The values in the table below are the density of states near the Fermi level and volume per atom of 15 crystals of four elements, calculated with r2SCAN using the unnamed code.

```
crystal      structure  DOS within 0.2 eV of the Fermi level (states/eV per atom)  volume per atom (Å³)
TiW2CN2          P-6m2                                                       0.23                 10.06
Hf2V2CN3          C2/m                                                       0.49                 10.43
ZrNb2WN4          P3m1                                                       0.39                 10.82
V3Al2WC2          P3m1                                                       0.54                 12.20
Co3PdSi3Ge          Pm                                                       0.27                 12.60
TiAlMoC         P6_3mc                                                       0.43                 13.38
NiPtIr2Si4          Pm                                                       0.16                 14.01
NiCu3Ag2Sn2        R3m                                                       0.31                 15.52
CoPt2W2Si4        P3m1                                                       0.49                 15.74
Ni2CuAg3Sn2         Pm                                                       0.41                 15.75
Zr3Al3Cu2Pd      P-62m                                                       0.45                 16.90
GaNi4Sn2Sb      I4/mmm                                                       0.64                 16.94
Ga2In2As3N         R3m                                                       0.08                 22.18
AlBiAsP            R3m                                                       0.26                 27.31
GaInSbAs          P3m1                                                       0.07                 28.73
```

GaInSbAs comes out with the largest volume per atom in the table (28.73 Å³), and TiW2CN2 with the smallest volume per atom (10.06 Å³). The volume per atom and the density of states near the Fermi level do not seem to be connected in any obvious way here. Averaged over the 3 crystals that contain arsenic, the volume per atom is 26.07 Å³, compared with 13.70 Å³ for the rest.